The distance to the site's neighbours and substitution energy of aluminium-doped crystals

For 12 aluminium-doped crystals we list here the distance to the site's neighbours and substitution energy, which were obtained from calculations with PET-OMat-S, carried out in UPET 0.3.1.

```
crystal	crystal structure	defect	mean distance to neighbours (Å)	substitution energy (eV)
Si7Sn	P-4m2	Al-doped, cell of 32 atoms	2.4459	0.40
ZnHgS2	P3m1	Al-doped, cell of 36 atoms	2.3257	-2.01
Mg2HfSiAs4	I-4	Al-doped, cell of 32 atoms	2.4730	-0.36
Si2GeSnC2	P3m1	Al-doped, cell of 24 atoms	2.1467	-0.90
Hf2SiC	Pmn2_1	Al-doped, cell of 32 atoms	2.9061	0.70
Ge3N4	P31c	Al-doped, cell of 28 atoms	1.8677	-1.54
Ac4LiHgGe2	R-3m	Al-doped, cell of 32 atoms	3.3247	0.38
Ga6Sb5As	Cm	Al-doped, cell of 36 atoms	2.6999	0.00
Cr2CuSe4	spinel	Al-doped, cell of 28 atoms	2.4200	-1.42
Si3Ge	P3m1	Al-doped, −1.5% biaxial strain in the (0001) plane, cell of 36 atoms	2.4136	0.60
Ga5In3N8	P3m1	Al-doped, cell of 48 atoms	1.9474	-1.76
Ga3Te4	Fd-3m	Al-doped, cell of 28 atoms	2.8306	-0.59
```

Of the crystals listed, Al-doped Hf2SiC has the highest substitution energy, 0.70 eV, and Al-doped ZnHgS2 the lowest, at -2.01 eV. The substitution energy broadly follows the distance to the site's neighbours, so that crystals whose distance to the site's neighbours is larger tend to have a substitution energy that is higher too. Compare Al-doped Ga3Te4 and Al-doped Si3Ge. Although the distance to the site's neighbours of Al-doped Ga3Te4 is larger (2.8306 Å against 2.4136 Å), its substitution energy (-0.59 eV) is lower than the 0.60 eV of Al-doped Si3Ge. Al-doped Cr2CuSe4, with a distance to the site's neighbours of 2.4200 Å, and Al-doped Si3Ge, with 2.4136 Å, are hardly to be told apart by this measure, but their substitution energies, -1.42 eV and 0.60 eV, are clearly different.